The table below lists the density and volume per atom of 13 crystals of space group P2, all of which I calculated with PBEsol in VASP 6.6.1.

| crystal | density (g/cm³) | volume per atom (Å³) |
|---|---|---|
| FeNiW2O8 | 7.948 | 10.62 |
| HfTi3O8 | 5.862 | 10.62 |
| Nb2GaInO8 | 6.086 | 11.33 |
| HfNbV2O8 | 5.744 | 12.08 |
| TaNbIn2O8 | 7.231 | 12.08 |
| LaTiTaNbO8 | 6.564 | 12.41 |
| NiCu2Ag | 9.776 | 12.47 |
| ZrHfTiSnO8 | 5.857 | 13.33 |
| TiTaVSi6 | 6.101 | 13.56 |
| Zr2TiMoSi8 | 5.137 | 14.84 |
| Hf2TiSi3O12 | 4.021 | 15.63 |
| ZnCd5SeS5 | 4.936 | 24.30 |
| SiGeSnSe6 | 3.622 | 35.32 |

Of the crystals listed, NiCu2Ag has the highest density, 9.776 g/cm³, and SiGeSnSe6 the lowest, 3.622 g/cm³. A higher density mostly goes with a smaller volume per atom in this table.

NiCu2Ag has a higher density than HfTi3O8 (9.776 g/cm³ against 5.862 g/cm³), yet its volume per atom is larger: 12.47 Å³ against 10.62 Å³. I attribute the higher density of NiCu2Ag entirely to atomic mass. Its atoms average 73 u, while those of HfTi3O8 average 38 u, so NiCu2Ag is denser even with more volume per atom. I compared the 4 crystals that contain silicon with the remainder. Their mean density is 4.720 g/cm³, that of the others 6.667 g/cm³.